For each of 11 crystals that contain barium, the table gives the density, minimum optical phonon frequency and maximum zone-centre phonon frequency without LO shift, computed with PET-OMat-S using the UPET 0.3.1 code.

| crystal | structure | density (g/cm³) | min. optical phonon at Γ (cm⁻¹) | max. phonon at Γ, no LO shift (cm⁻¹) |
|---|---|---|---|---|
| BaV2PbO6 | P-6m2 | 6.434 | -123 | 647.6 |
| BaNiTeS | Pmm2 | 5.626 | -115 | 295.9 |
| CsBaI3 | cubic perovskite | 3.451 | -27 | 111.5 |
| BaAgBi | P6_3/mmc | 7.316 | 21 | 114.9 |
| BaZrInSi2 | Cmmm | 5.357 | 30 | 422.5 |
| BaSrMg4 | P6_3mc | 2.751 | 38 | 211.6 |
| Ba2PbO4 | I4/mmm | 7.014 | 59 | 519.4 |
| BaMg4 | I4/mmm | 2.438 | 86 | 208.7 |
| BaTiH2S2 | Pmm2 | 4.465 | 93 | 1466.4 |
| BaTiFe2O6 | R3 | 5.293 | 116 | 657.2 |
| BaNbO3 | cubic perovskite | 6.455 | 120 | 510.3 |

There is no obvious pattern linking the density to the maximum zone-centre phonon frequency without LO shift in this set. Some of the phonon frequencies in the table are listed as negative. These are imaginary frequencies, and they show that the structure is not stable as it stands.